### A comparison of net spin moment per atom and lattice parameter a in crystals with the Heusler structure that contain silicon

Calculations with PBE in CP2K provided the net spin moment per atom and lattice parameter a of 6 crystals with the Heusler structure that contain silicon, which are presented in the following table.

```
crystal,net moment per atom (μB),a (Å)
Ru2ReSi,0.36,6.0700
MnRu2Si,0.76,5.9310
CrRu2Si,0.51,5.9291
Co2RuSi,1.06,5.7746
MnNi2Si,0.99,5.7092
FeCo2Si,1.40,5.6325
```

Ru2ReSi shows the largest lattice parameter a in the set, 6.0700 Å, while the smallest lattice parameter a, 5.6325 Å, is found for FeCo2Si. The data suggest an inverse tendency: where the net spin moment per atom is larger, the lattice parameter a is usually smaller. An exception is MnRu2Si. Its net spin moment per atom (0.76 μB) is larger than that of CrRu2Si (0.51 μB), yet its lattice parameter a, 5.9310 Å, is larger than the 5.9291 Å of CrRu2Si.